The formation energies of 11 crystals that contain aluminium were calculated with Quantum ESPRESSO at the PBEsol level and are collected in the table. The mean atomic mass is not a calculated result but follows from the formula.

| crystal | formation energy (eV/atom) | mean atomic mass (u) |
|---|---|---|
| Al2Ru3 (P-6m2) | −0.028 | 71.4 |
| AlGa2In5Sb5P3 (Pm) | −0.105 | 90.1 |
| Al2In3Sb3As2 (R3m) | −0.108 | 91.4 |
| AlGaIn4As2P4 (C222) | −0.268 | 69.1 |
| TiAl (CsCl type) | −0.273 | 37.4 |
| Al2Co (Cmcm) | −0.352 | 37.6 |
| AlInB2N4 (R3m) | −0.488 | 27.4 |
| Al6Co2NiCuRh2 (Pmm2) | −0.696 | 50.7 |
| GaAlN2 (Pmc2_1) | −1.050 | 31.2 |
| YAl3N4 (P3m1) | −1.351 | 28.2 |
| V2AlBiO8 (P-1) | −2.274 | 38.8 |

Crystals with a higher formation energy tend to have a higher mean atomic mass as well. Compare AlInB2N4 and V2AlBiO8: −0.488 eV/atom against −2.274 eV/atom for the formation energy, but 27.4 u against 38.8 u for the mean atomic mass, so the mean atomic mass of AlInB2N4 is lower despite its higher formation energy.